### Values of longitudinal speed of sound and shear modulus for crystals that contain oxygen

This table gives calculated longitudinal speed of sound and shear modulus for 9 crystals that contain oxygen. The calculations used PW91 and were run in GPAW.

```
crystal,structure,longitudinal speed of sound (km/s),shear modulus (GPa)
HgO,wurtzite,2.96,8.0
HgO,zinc blende,3.05,5.8
CdO,zinc blende,4.34,18.2
ZnO,zinc blende,5.82,41.3
BaSnO3,cubic perovskite,6.10,91.2
BaCaSn2O6,Fm-3m,6.57,89.3
CaSnO3,cubic perovskite,7.16,84.7
MgZnO2,P4/mmm,7.42,90.2
MgO,rock salt,9.43,119.2
```

Crystals with a higher shear modulus generally have a higher longitudinal speed of sound as well. The tendency does not hold for BaSnO3 and CaSnO3: BaSnO3 has the higher shear modulus of the two, 91.2 GPa against 84.7 GPa, but its longitudinal speed of sound, 6.10 km/s, is lower than that of CaSnO3, 7.16 km/s. Of the crystals listed, MgO has the highest shear modulus, at 119.2 GPa, and HgO (zinc blende) has the lowest, at 5.8 GPa.